Listed below are the ionisation energy, electron affinity and band gap of 9 films that contain sulfur, each computed at the LDA level with VASP 6.6.1. These calculations were performed on structures previously relaxed with r2SCAN.

| crystal | crystal structure | film | ionisation energy (eV) | electron affinity (eV) | band gap (eV) |
|---|---|---|---|---|---|
| KCSN(010) | Pbcm | 13.1 Å | 6.2 | 2.2 | 4.00 |
| Zn3Se2S(100) | Cmc2_1 | 17.6 Å | 6.0 | 4.3 | 1.73 |
| Mg4Se3S(11-20) | P-6m2 | 4.5 Å | 6.1 | 3.6 | 2.48 |
| ZrS2(100) | Pca2_1 | 9.6 Å | 4.6 | 3.4 | 1.18 |
| Ag2S3(100) | Fdd2 | 15.0 Å | 5.5 | 4.7 | 0.84 |
| HgGeS(11-20) | P3m1 | 7.1 Å | 5.5 | 4.4 | 1.11 |
| Lu2S3(0001) | R-3c | 6.0 Å | 4.9 | 3.2 | 1.71 |
| InAgS2(010) | Pna2_1 | 16.3 Å | 6.0 | 5.2 | 0.82 |
| Li2S(11-20) | P6_3/mmc | 7.8 Å | 5.2 | 2.0 | 3.21 |

Crystals with a larger band gap generally had a smaller electron affinity, although the trend was not strict. For Zn3Se2S(100) and ZrS2(100), the relation was reversed: Zn3Se2S(100) had the larger band gap (1.73 eV, compared with 1.18 eV), yet its electron affinity (4.3 eV) was larger than that of ZrS2(100) (3.4 eV). The band gap ranged from 0.82 eV for InAgS2(010) to 4.00 eV for KCSN(010).